## Calculated distance to the site's neighbours and change in volume per atom of point defects in crystals that contain tin

For 8 point defects in crystals that contain tin, the distance to the site's neighbours and change in volume per atom were calculated with PET-MAD-S 1.6 in UPET, and the results are collected in the following table.

```
crystal     crystal structure                      defect  mean distance to neighbours (Å)  change in volume (%)
Si5SnC6                  P3m1   B-doped, cell of 36 atoms                            1.964                  1.39
Si2GeSn3N8                 Pm  Bi-doped, cell of 28 atoms                            2.085                  2.08
SiSnC                    P3m1  Sb-doped, cell of 24 atoms                            2.195                 -0.11
Si3Ge4Sn                 Pmm2                    16.7% In                            2.579                  3.76
Si4Sn                    C2/m  Sb-doped, cell of 30 atoms                            2.604                 -0.07
GeSn                 wurtzite                       25% P                            2.627                 -0.41
YNb6Sn6                P6/mmm                    4.17% Al                            2.911                 -0.53
Rb2SnBr6                Fm-3m  Ba-doped, cell of 36 atoms                            3.665                 -0.63
```

Among the crystals listed, Ba-doped Rb2SnBr6 has the largest distance to the site's neighbours, at 3.665 Å, whereas the smallest distance to the site's neighbours, 1.964 Å, belongs to B-doped Si5SnC6. The distance to the site's neighbours and the change in volume per atom are broadly related in the opposite sense, a larger distance to the site's neighbours usually going with a smaller change in volume per atom. Comparison of Si3Ge4Sn with 16.7% In with B-doped Si5SnC6 shows a departure from this pattern. The distance to the site's neighbours of Si3Ge4Sn with 16.7% In is larger (2.579 Å compared with 1.964 Å), whereas its change in volume per atom is larger (3.76 % compared with 1.39 %). For Si3Ge4Sn with 16.7% In and Sb-doped Si4Sn the distance to the site's neighbours is practically the same, 2.579 Å against 2.604 Å. The change in volume per atom, however, is 3.76 % in the one case and -0.07 % in the other. A mean distance to the site's neighbours of 2.285 Å is obtained for the 5 crystals that contain silicon, as compared with 3.068 Å for the others.